Crystals of two elements: density of states near the Fermi level and Fermi velocity

For this table I ran VASP with r2SCAN on 15 crystals of two elements and took their density of states near the Fermi level and Fermi velocity from the output. I should mention that the geometries were relaxed beforehand with PBE. The mean atomic mass is not something I calculated. It follows directly from the formula.

| crystal | DOS within 0.2 eV of the Fermi level (states/eV per atom) | mean atomic mass (u) | mean Fermi velocity (×10⁵ m/s) |
|---|---|---|---|
| ZnCd2 (I4/mmm) | 0.342 | 96.73 | 13.45 |
| GeSn (I-4m2) | 0.417 | 95.67 | 12.69 |
| AlSb (I-4m2) | 0.368 | 74.37 | 12.12 |
| Ag3Sb (Pmm2) | 0.288 | 111.34 | 9.36 |
| AlCu (P4/nmm) | 0.345 | 45.26 | 9.10 |
| WP (WC type) | 0.371 | 107.41 | 6.92 |
| CrRe2 (P-3m1) | 0.946 | 141.47 | 4.58 |
| ZnNi (R-3m) | 0.733 | 62.04 | 4.34 |
| TiPt (CsCl type) | 1.357 | 121.47 | 3.97 |
| FeNi3 (Cu3Au type) | 0.600 | 57.98 | 3.81 |
| FeNi (P4/nmm) | 0.850 | 57.27 | 3.39 |
| NiPt3 (Cu3Au type) | 1.404 | 160.98 | 3.23 |
| Sr3Hg (Fm-3m) | 0.695 | 115.86 | 3.06 |
| V2Ni (antifluorite) | 1.823 | 53.53 | 2.36 |
| NiMo (P4/nmm) | 1.208 | 77.32 | 2.19 |

I see a general trend: a higher density of states near the Fermi level usually comes with a lower Fermi velocity. Compare TiPt with Sr3Hg. The density of states near the Fermi level of TiPt is 1.357 states/eV per atom, that of Sr3Hg 0.695 states/eV per atom, but the Fermi velocity of TiPt, 3.97 ×10⁵ m/s, is higher than that of Sr3Hg, 3.06 ×10⁵ m/s. Of all the crystals here, V2Ni has the highest density of states near the Fermi level, 1.823 states/eV per atom, and Ag3Sb the lowest density of states near the Fermi level, 0.288 states/eV per atom. For the 6 crystals that contain nickel I get a mean density of states near the Fermi level of 1.103 states/eV per atom, against 0.570 states/eV per atom for all the others.